We calculated the formation energy, minimum optical phonon frequency, maximum zone-centre phonon frequency without LO shift and volume per atom of 9 crystals of space group Pmm2 that contain arsenic with SevenNet-0, using SevenNet 0.13.0, and the results are listed below.

| crystal | formation energy (eV/atom) | min. optical phonon at Γ (cm⁻¹) | max. phonon at Γ, no LO shift (cm⁻¹) | volume per atom (Å³) |
|---|---|---|---|---|
| CaMgAsCl | -1.29 | 69.4 | 298 | 25.2 |
| Lu2Ga2SbAsP2 | -0.51 | 11.9 | 313 | 27.8 |
| Al3BSb2As2 | -0.09 | 57.8 | 570 | 23.4 |
| AlCd3Ni3As | -0.04 | 38.9 | 305 | 16.0 |
| AlGa3Sb2As2 | -0.25 | 48.5 | 307 | 26.7 |
| Al5InAs6 | -0.45 | 51.7 | 333 | 24.4 |
| CaMgAsBr | -1.09 | 44.0 | 270 | 32.9 |
| CaMgAsI | -0.94 | 40.7 | 274 | 36.4 |
| Al3BAs2P2 | -0.34 | 87.1 | 614 | 19.4 |

Among these crystals, CaMgAsI has the largest volume per atom (36.4 Å³) and AlCd3Ni3As the smallest (16.0 Å³). On the whole, a larger volume per atom goes with a lower formation energy in this table. Expect some exceptions. Compare Lu2Ga2SbAsP2 with CaMgAsCl: Lu2Ga2SbAsP2 has a larger volume per atom (27.8 Å³ versus 25.2 Å³), and still its formation energy of -0.51 eV/atom is higher than the -1.29 eV/atom of CaMgAsCl.